In this example, 16 crystals of three elements are compared. Their transverse speed of sound, maximum zone-centre phonon frequency without LO shift and mean nearest-neighbour distance were calculated with PET-OMat-S, using UPET 0.3.1. The mean atomic mass in the table is not a result of the calculations. It follows directly from the formula.

\begin{tabular}{lrrrr}
\hline
crystal & transverse speed of sound (km/s) & max. phonon at Γ, no LO shift (cm⁻¹) & mean atomic mass (u) & mean nearest-neighbour distance (Å) \\
\hline
RbTl6Au4 (P-6m2) & 0.7 & 87.9 & 190.9 & 3.046 \\
MnFeW2 (P4/mmm) & 2.0 & 174.3 & 119.6 & 2.600 \\
LiHgAs (half-Heusler) & 1.7 & 209.5 & 94.2 & 2.769 \\
Co5Ag6Ir (P3m1) & 2.0 & 263.2 & 94.5 & 2.620 \\
CoNiPt (P3m1) & 2.7 & 273.6 & 104.2 & 2.516 \\
TiAlCu6 (Pmm2) & 2.5 & 283.6 & 57.0 & 2.558 \\
FeCo3Ni2 (P3m1) & 3.0 & 291.2 & 58.3 & 2.472 \\
MnFe2Co (Imm2) & 3.8 & 306.1 & 56.4 & 2.450 \\
K4CuAs2 (R-3m) & 1.8 & 308.4 & 52.8 & 2.935 \\
Al5Cu5Ru2 (R3) & 2.5 & 399.7 & 54.6 & 2.533 \\
LaMo2B2 (I4/mmm) & 2.9 & 468.9 & 70.5 & 2.458 \\
Nb2Ru3N5 (R-3m) & 2.7 & 520.0 & 55.9 & 2.134 \\
BaPbO3 (cubic perovskite) & 2.8 & 522.0 & 78.5 & 2.356 \\
MgSnN2 (R-3m) & 4.2 & 566.1 & 42.8 & 2.248 \\
ScInN2 (I-42d) & 3.0 & 587.3 & 46.9 & 2.132 \\
SrCuH3 (cubic perovskite) & 2.9 & 976.5 & 30.8 & 2.037 \\
\hline
\end{tabular}

It can be seen that mean nearest-neighbour distance and transverse speed of sound mostly run in opposite directions: the crystals with a larger mean nearest-neighbour distance usually have a lower transverse speed of sound. Not all crystals follow the trend, as FeCo3Ni2 and Nb2Ru3N5 show. The mean nearest-neighbour distance is larger for FeCo3Ni2 (2.472 Å versus 2.134 Å), but the transverse speed of sound of FeCo3Ni2, 3.0 km/s, is higher than that of Nb2Ru3N5, 2.7 km/s.